Point defects in crystals that contain sulfur: distance to the site's neighbours, substitution energy and change in volume per atom

This table holds distance to the site's neighbours, substitution energy and change in volume per atom for 7 point defects in crystals that contain sulfur. The values come from LDA calculations in SIESTA 5.4.2.

```
crystal  crystal structure                      defect  mean distance to neighbours (Å)  substitution energy (eV)  change in volume (%)
HfNbS4                P2/m  Sb-doped, cell of 24 atoms                            2.624                       3.0                  4.20
ZnS            zinc blende  Se-doped, cell of 32 atoms                            2.413                       0.7                  1.00
WS2               P6_3/mmc  Ir-doped, cell of 24 atoms                            2.434                       4.1                  0.46
Mo2Te3S               P3m1   P-doped, cell of 24 atoms                            2.427                       1.4                 −0.31
Sb4Te5S                 P1  Cl-doped, cell of 30 atoms                            2.911                      −0.6                 −0.46
WMoTeS3               P3m1   P-doped, cell of 24 atoms                            2.435                       1.7                 −0.64
VW2MoS8               Pmm2  Re-doped, cell of 24 atoms                            2.383                       1.0                 −1.77
```

- Cl-doped Sb4Te5S has the largest distance to the site's neighbours in the table (2.911 Å), and Re-doped VW2MoS8 has the smallest (2.383 Å).
- Knowing the change in volume per atom of a crystal in this table says little about its distance to the site's neighbours.
- The 3 crystals that contain molybdenum have a mean distance to the site's neighbours of 2.415 Å, the others one of 2.595 Å.

The pure elements serve as the reservoir for exchanged atoms, and every defect is neutral.